For 8 crystals that contain indium we calculated the Fermi velocities with r2SCAN, using the unnamed plane-wave code. The results are collected in the table below. The mean atomic mass in the table is not a calculated result. It follows directly from the formula.

| crystal | structure | mean atomic mass (u) | mean Fermi velocity (×10⁵ m/s) |
|---|---|---|---|
| In2CN | R-3m | 63.91 | 5.1 |
| In2CuAg | Pmmm | 100.26 | 10.8 |
| InNiAu2 | P4/mmm | 141.86 | 5.6 |
| GaInAs2 | R-3m | 83.60 | 7.7 |
| InCuO2 | R3m | 52.59 | 1.9 |
| InSn | CsCl type | 116.76 | 13.5 |
| Ti2In | I4/mmm | 70.18 | 2.6 |
| GaInSb2 | Cm | 107.02 | 9.2 |

The Fermi velocity spans a range from 1.9 ×10⁵ m/s for InCuO2 up to 13.5 ×10⁵ m/s for InSn. The table shows a positive tendency between Fermi velocity and mean atomic mass. A higher Fermi velocity mostly comes with a higher mean atomic mass. In2CuAg and InNiAu2 go against this tendency. The Fermi velocity of In2CuAg (10.8 ×10⁵ m/s) is higher than that of InNiAu2 (5.6 ×10⁵ m/s), yet its mean atomic mass (100.26 u) is lower than the mean atomic mass of InNiAu2 (141.86 u).